For 9 sheets that contain oxygen we tabulate the electron affinity, minimum direct gap and ionisation energy. These are computed results, obtained with vdW-DF-C09 using SIESTA 5.4.2.

| crystal | form | electron affinity (eV) | minimum direct gap (eV) | ionisation energy (eV) |
|---|---|---|---|---|
| IO3 | single layer | 6.81 | 1.29 | 8.07 |
| PtO2 | turned 180°, O over O | 5.53 | 1.92 | 7.02 |
| SnO | single layer | 2.26 | 3.20 | 5.25 |
| BrO3 | single layer | 7.33 | 0.89 | 8.14 |
| MoO3 | single layer | 6.95 | 2.32 | 8.37 |
| ZnMoO4 | 2 layers | 5.14 | 2.66 | 7.75 |
| Na2SnH6O6 | 2 layers | 2.23 | 3.58 | 5.81 |
| PbO | 2 layers | 2.32 | 2.13 | 4.16 |
| YIO | 2 layers | 2.89 | 3.68 | 6.30 |

Of the crystals listed, YIO has the largest minimum direct gap (3.68 eV) and BrO3 the smallest (0.89 eV). There is a tendency, rather than a strict rule, for a larger minimum direct gap to accompany a smaller electron affinity. One case running against this is MoO3, whose minimum direct gap (2.32 eV) exceeds that of PtO2 (1.92 eV) while its electron affinity (6.95 eV) is larger than that of PtO2 (5.53 eV). ZnMoO4 also departs from the pattern when set against PbO: its minimum direct gap is larger (2.66 eV against 2.13 eV), yet its electron affinity is larger (5.14 eV against 2.32 eV).